The minimum direct gap, ionisation energy and electron affinity of films that contain sodium

For this part of the work we calculated the minimum direct gap, ionisation energy and electron affinity of 9 films that contain sodium, using PBE+D3(BJ) as implemented in VASP, and the results are collected in the table below. The structures used here were relaxed beforehand with PBE.

| crystal | crystal structure | film | minimum direct gap (eV) | ionisation energy (eV) | electron affinity (eV) |
|---|---|---|---|---|---|
| Na3P(0001) | P6_3/mmc | 13.3 Å | 0.5 | 2.667 | 2.21 |
| NaAgO(110) | half-Heusler | 6.0 Å | 0.5 | 3.962 | 3.50 |
| CsNa2BO3(100) | Pmmn | 8.8 Å | 1.7 | 3.967 | 2.32 |
| Na2LiGaAs2(110) | Cmce | 13.9 Å | 0.8 | 4.124 | 3.42 |
| NaBiSeS(100) | Pmn2_1 | 8.4 Å | 0.6 | 4.508 | 3.89 |
| Na2HgO2(110) | I4/mmm | 9.8 Å | 2.0 | 4.795 | 2.88 |
| K4NaCl5(100) | C2/m | 6.4 Å | 3.0 | 4.969 | 1.95 |
| NaGaSe2(101) | I4/mcm | 7.4 Å | 1.9 | 5.419 | 3.49 |
| Na2ClF(110) | P4/mmm | 13.3 Å | 5.0 | 6.689 | 1.72 |

As the ionisation energy becomes higher, the minimum direct gap generally becomes larger as well, though a few crystals may depart from this pattern. This tendency does not hold everywhere. NaBiSeS(100) has a higher ionisation energy than CsNa2BO3(100) (4.508 eV against 3.967 eV), yet its minimum direct gap of 0.6 eV is smaller than the 1.7 eV of CsNa2BO3(100).